Crystals of space group P3m1 that contain sulfur and their elastic constant C44, maximum zone-centre phonon frequency without LO shift, bulk modulus and lattice parameter c

The elastic constant C44, maximum zone-centre phonon frequency without LO shift, bulk modulus and lattice parameter c given below for 6 crystals of space group P3m1 that contain sulfur were obtained from PBEsol calculations performed with ABINIT 10.8.3.

```
crystal     C44 (GPa)  max. phonon at Γ, no LO shift (cm⁻¹)  bulk modulus (GPa)  c (Å)
Zn3CdSeS3        23.6                                   338                  69  12.88
Zn3HgSe2S2       22.2                                   328                  67  13.05
Zn3CdSe2S2       21.6                                   327                  66  13.02
Zn2HgTeS2        19.6                                   319                  62  10.03
Zn2CdTeS2        19.7                                   317                  60   9.99
MgZn2TeS2        20.2                                   338                  59   9.84
```

There is a broad tendency for the lattice parameter c to increase with the bulk modulus: entries with a higher bulk modulus mostly show a larger lattice parameter c. The trend does not hold for Zn3CdSeS3 and Zn3HgSe2S2. The bulk modulus is higher for Zn3CdSeS3 (69 GPa) than for Zn3HgSe2S2 (67 GPa), but the lattice parameter c of Zn3CdSeS3, 12.88 Å, is smaller than the 13.05 Å of Zn3HgSe2S2. The values of bulk modulus span the interval between 59 GPa, for MgZn2TeS2, and 69 GPa, for Zn3CdSeS3. The mean bulk modulus is 67 GPa for the 3 crystals that contain selenium and 60 GPa for those that do not.